Crystals that contain silver: density of states near the Fermi level and mean nearest-neighbour distance

The table lists the density of states near the Fermi level and mean nearest-neighbour distance of 9 crystals that contain silver, calculated with WC in SIESTA 5.4.2.

\begin{tabular}{lrrr}
\hline
crystal & structure & DOS within 0.2 eV of the Fermi level (states/eV per atom) & mean nearest-neighbour distance (Å) \\
\hline
NiCu4AgSn2 & Pm & 0.39 & 2.59 \\
Ni3Ag3Sn2 & Pm & 0.50 & 2.60 \\
AlCu2Ag & F-43m & 0.26 & 2.60 \\
ZnAl4Ag2Pd & Amm2 & 0.24 & 2.64 \\
Ta5Ag3 & C2/m & 0.84 & 2.69 \\
Cu2AgSn & Heusler & 0.21 & 2.71 \\
In4AgAu & P4/mmm & 0.38 & 2.86 \\
AgAuSn8 & C222 & 0.46 & 2.88 \\
InAgAu2 & I-4m2 & 0.29 & 2.90 \\
\hline
\end{tabular}

A comparison of the density of states near the Fermi level and mean nearest-neighbour distance columns reveals no consistent trend. Among these crystals, InAgAu2 has the largest mean nearest-neighbour distance (2.90 Å) and NiCu4AgSn2 the smallest mean nearest-neighbour distance (2.59 Å).